This file holds formation energies for 9 crystals that contain gallium. The values come from PBEsol calculations run in Quantum ESPRESSO 7.5. Mean atomic mass comes from the chemical formula, not from the calculations.

\begin{tabular}{lrrr}
\hline
crystal & structure & mean atomic mass (u) & formation energy (eV/atom) \\
\hline
GaInSbAs & Pm & 95.3 & -0.142 \\
Al2GaIn3N6 & P3m1 & 46.0 & -0.519 \\
AlGa2SbAs2 & Cm & 73.0 & -0.254 \\
GaInAsP & Pmc2\_1 & 72.6 & -0.264 \\
Sc6GaN7 & R-3m & 31.3 & -1.820 \\
Ga4As3 & R-3m & 72.0 & -0.056 \\
Y2GaInS6 & P-6m2 & 55.5 & -1.281 \\
Ga5BAs6 & P3m1 & 67.4 & -0.158 \\
GaIn6Sb2As5 & R3m & 98.3 & -0.137 \\
\hline
\end{tabular}

The highest formation energy belongs to Ga4As3 (-0.056 eV/atom). The lowest formation energy belongs to Sc6GaN7 (-1.820 eV/atom). Sorting by formation energy roughly sorts by mean atomic mass too. Crystals with a higher formation energy mostly have a higher mean atomic mass. Compare Ga4As3 and GaInSbAs. Ga4As3 has the higher formation energy, -0.056 eV/atom against -0.142 eV/atom. But its mean atomic mass is lower, 72.0 u against 95.3 u. The 6 crystals that contain arsenic have a mean formation energy of -0.169 eV/atom. The others have a mean of -1.207 eV/atom.